### Calculated density of states near the Fermi level and mean nearest-neighbour distance of single layers

All values in the table are calculated. They cover the density of states near the Fermi level and mean nearest-neighbour distance of 19 single layers and come from PBEsol runs in CP2K.

```
crystal	DOS within 0.2 eV of the Fermi level (states/eV per atom)	mean nearest-neighbour distance (Å)
TiTaSe2S2	0.77	2.4790
In6Te6Se2S	0.34	2.8159
GaInTe2S	0.40	2.7382
VMoSeS3	0.59	2.3712
TaMo3Se8	0.44	2.5395
TaNb2O6	0.18	1.9938
Ge	0.15	2.3696
NbSnSe4	0.45	2.6073
ReWSe4	0.36	2.5173
TiReS4	0.31	2.3738
TaWTe4	0.66	2.7540
Ta3Se4S2	0.49	2.5124
Nb3Se4S2	0.60	2.5261
FeRuTeC	0.72	2.1829
ReWO6	0.27	1.7948
ReMoTe4	0.36	2.7090
Nb2PdSe6	0.21	2.5308
ReWTe4	0.34	2.7128
TaWSe4	0.55	2.5531
```

In this table there is no clear relation between density of states near the Fermi level and mean nearest-neighbour distance. The density of states near the Fermi level ranges from 0.15 states/eV per atom for Ge to 0.77 states/eV per atom for TiTaSe2S2.